Below are 8 point defects in crystals that contain cobalt. For each, the maximum atomic spin moment and density of states near the Fermi level were calculated. The calculations used PBE in GPAW 26.7.0. Before these calculations, the structures had been relaxed with PBEsol.

<table>
<tr><th>crystal</th><th>crystal structure</th><th>defect</th><th>max. spin moment of an atom (μB)</th><th>DOS within 0.4 eV of the Fermi level (states/eV per atom)</th></tr>
<tr><td>Co3RuSi4</td><td>R3</td><td>25% Al</td><td>0.48</td><td>0.59</td></tr>
<tr><td>Co2Ge</td><td>Pnma</td><td>25% As</td><td>0.59</td><td>0.96</td></tr>
<tr><td>CoB</td><td>Pnma</td><td>25% Fe</td><td>0.91</td><td>0.55</td></tr>
<tr><td>Al2CoAg</td><td>P4/mmm</td><td>25% Ge, −2.4% biaxial strain in the (001) plane</td><td>0.55</td><td>0.45</td></tr>
<tr><td>ZrCoH3</td><td>Cmcm</td><td>25% Ni</td><td>0.58</td><td>0.39</td></tr>
<tr><td>MnCoPd3Pt3</td><td>P-4m2</td><td>16.7% Cu</td><td>3.64</td><td>1.06</td></tr>
<tr><td>Co3Cu3Pt2</td><td>P-4m2</td><td>25% Ag</td><td>1.73</td><td>0.99</td></tr>
<tr><td>TaCo2</td><td>P6_3/mmc</td><td>12.5% Fe</td><td>1.04</td><td>1.32</td></tr>
</table>

The maximum atomic spin moment is largest for MnCoPd3Pt3 with 16.7% Cu and smallest for Co3RuSi4 with 25% Al. The values are 3.64 μB and 0.48 μB. Crystals with a higher density of states near the Fermi level mostly have a larger maximum atomic spin moment as well. Check Co3RuSi4 with 25% Al and ZrCoH3 with 25% Ni for yourself. Co3RuSi4 with 25% Al has the higher density of states near the Fermi level (0.59 states/eV per atom, against 0.39 states/eV per atom for ZrCoH3 with 25% Ni), yet its maximum atomic spin moment (0.48 μB) is smaller than that of ZrCoH3 with 25% Ni (0.58 μB).